The formation energy, elastic constant C11 and elastic constant C12 of crystals of space group R3m that contain carbon

We calculated the formation energy, elastic constant C11 and elastic constant C12 of 17 crystals of space group R3m that contain carbon using PET-MAD-S 1.6 as implemented in UPET 0.3.1. The table below collects the values.

| crystal | formation energy (eV/atom) | C11 (GPa) | C12 (GPa) |
|---|---|---|---|
| Ta2NbWC4 | -0.49 | 459.63 | 165.72 |
| NbSi4C5 | -0.19 | 425.72 | 102.49 |
| TiWC | -0.51 | 404.33 | 120.56 |
| NbMoCN | -0.57 | 392.96 | 235.40 |
| TiVWC | -0.29 | 389.34 | 136.14 |
| TiNbC | -0.70 | 299.67 | 93.94 |
| TiNbSiC | -0.70 | 283.14 | 98.48 |
| TiMoSiC | -0.52 | 278.32 | 99.82 |
| HfTi3As3C | -0.91 | 243.02 | 84.00 |
| ZrHf2AsC | -0.79 | 198.63 | 57.87 |
| GeSn5C4 | 0.72 | 187.74 | 63.91 |
| Si4Ge5C | 0.25 | 159.11 | 51.80 |
| AlInTeC | 0.11 | 136.27 | 41.48 |
| Sb2CS | 0.73 | 106.29 | 52.49 |
| SiSn3C | 0.59 | 77.94 | 33.27 |
| Si3Ge4Pb2C | 0.49 | 75.21 | 53.00 |
| Ge5Pb4C | 0.59 | 21.21 | 83.43 |

No crystal in the table exceeded the elastic constant C11 of Ta2NbWC4, which came to 459.63 GPa, and none fell below the 21.21 GPa of Ge5Pb4C. The elastic constant C12 and the elastic constant C11 tended to go up together in this table. A counterexample came from Ge5Pb4C and Si4Ge5C: with 83.43 GPa the elastic constant C12 of Ge5Pb4C was higher than the 51.80 GPa of Si4Ge5C, but its elastic constant C11 of 21.21 GPa was lower than 159.11 GPa. HfTi3As3C and Ge5Pb4C matched closely in elastic constant C12, with 84.00 GPa and 83.43 GPa, while their elastic constants C11 of 243.02 GPa and 21.21 GPa were clearly apart. Among the 3 crystals that contain tungsten, the elastic constant C11 averaged 417.77 GPa, against 206.09 GPa among the rest.